Sheets that contain oxygen: effective electron mass, effective hole mass and band gap

All values below are calculated results, not measurements: effective electron mass, effective hole mass and band gap of 12 sheets that contain oxygen, obtained with r2SCAN+rVV10 using VASP.

| crystal | form | electron mass (mₑ) | hole mass (mₑ) | band gap (eV) |
|---|---|---|---|---|
| GeO | 5 layers | 0.32 | 1.258 | 1.171 |
| ZnPbO2 | 2 layers | 0.38 | 0.548 | 1.361 |
| ZnGeSn2O4 | 2 layers | 0.89 | 0.912 | 1.379 |
| CrClO | 2 layers | 1.16 | 0.854 | 1.497 |
| WMoO6 | single layer | 0.52 | 1.154 | 1.530 |
| NiH2O2 | single layer | 0.71 | 1.148 | 1.776 |
| PbO | 4 layers | 0.59 | 2.614 | 1.832 |
| NbSn2BiO6 | 2 layers | 1.26 | 0.665 | 2.026 |
| MoO3 | 3 layers | 0.68 | 1.151 | 2.273 |
| Hg2MoO4 | single layer | 0.51 | 0.806 | 2.697 |
| HfSnO3 | 2 layers | 0.87 | 0.745 | 2.718 |
| B2O3 | 3 layers | 0.58 | 1.230 | 5.599 |

Sorted by effective electron mass, the band gap values are scattered without a clear pattern. PbO and B2O3 have nearly the same effective electron mass (0.59 mₑ and 0.58 mₑ) but clearly different band gap (1.832 eV and 5.599 eV).